### Point defects in crystals that contain carbon: calculated distance to the site's neighbours and change in volume per atom

The distance to the site's neighbours and change in volume per atom of 8 point defects in crystals that contain carbon are listed below. They were computed with the unnamed code, using r2SCAN.

| crystal | crystal structure | defect | mean distance to neighbours (Å) | change in volume (%) |
|---|---|---|---|---|
| Zr4CN3 | C2/m | 16.7% S | 2.48 | 5.8 |
| ZrHfC2 | R-3m | Ge-doped, cell of 64 atoms | 2.50 | 1.7 |
| ZnAl3C3 | R3m | 14.3% Cd | 2.32 | 1.3 |
| HfNbAlC | P-6m2 | 8.33% Zr | 2.29 | 0.8 |
| Al2TeC | R3m | Ga-doped, cell of 64 atoms | 1.96 | 0.0 |
| Zr3Ta2C5 | R-3m | 5% N | 2.32 | -0.4 |
| HfTaNbC3 | I4mm | Mo-doped, cell of 30 atoms | 2.27 | -0.4 |
| Nb3CN2 | Amm2 | 6.67% V | 2.19 | -1.3 |

In most cases, a larger distance to the site's neighbours goes with a larger change in volume per atom. Compare Zr3Ta2C5 with 5% N with HfNbAlC with 8.33% Zr. The distance to the site's neighbours is larger for Zr3Ta2C5 with 5% N (2.32 Å) than for HfNbAlC with 8.33% Zr (2.29 Å). Still, the change in volume per atom of Zr3Ta2C5 with 5% N is smaller, at -0.4 % against 0.8 %. Compare Zr4CN3 with 16.7% S with Ge-doped ZrHfC2. Their values of distance to the site's neighbours are close, at 2.48 Å and 2.50 Å. Their values of change in volume per atom are not: 5.8 % and 1.7 %.